**Films with (110) faces: surface energy and mean nearest-neighbour distance**

The surface energy and mean nearest-neighbour distance shown for these 14 films with (110) faces come from PET-OMAD-S calculations run in UPET.

```
crystal       crystal structure    film  surface energy (J/m²)  mean nearest-neighbour distance (Å)
LiSc(110)                P4/mmm  12.5 Å                    0.9                                 2.98
ZrHfC2(110)              P4/mmm  11.5 Å                    1.9                                 2.27
Li2AgSn(110)              F-43m   4.7 Å                    0.7                                 2.72
TiPtGe(110)        half-Heusler  10.5 Å                    2.0                                 2.51
AlN(110)            zinc blende   4.6 Å                    2.4                                 1.82
GaSb(110)           zinc blende  17.3 Å                    0.5                                 2.64
InN(110)            zinc blende  14.3 Å                    1.5                                 2.13
NaC(110)               I4_1/acd   9.5 Å                    0.4                                 1.89
Li3ICl2(110)             I4/mmm   5.5 Å                    0.0                                 2.49
GaCuSe2(110)              I-42d   4.0 Å                    0.4                                 2.34
LiGa2Ir(110)            Heusler   8.5 Å                    1.0                                 2.54
HfTaC2(110)              P4/mmm   6.8 Å                    1.8                                 2.21
TaAlOs2(110)            Heusler   4.4 Å                    2.8                                 2.56
ZnTe(110)           zinc blende   8.6 Å                    0.3                                 2.59
```

Across these crystals, the mean nearest-neighbour distance gives no clear guide to the surface energy. Of the crystals listed, LiSc(110) has the largest mean nearest-neighbour distance, at 2.98 Å, and AlN(110) the smallest, at 1.82 Å. For TiPtGe(110) and Li3ICl2(110), the mean nearest-neighbour distance is close, at 2.51 Å and 2.49 Å. The surface energy, at 2.0 J/m² and 0.0 J/m², is not.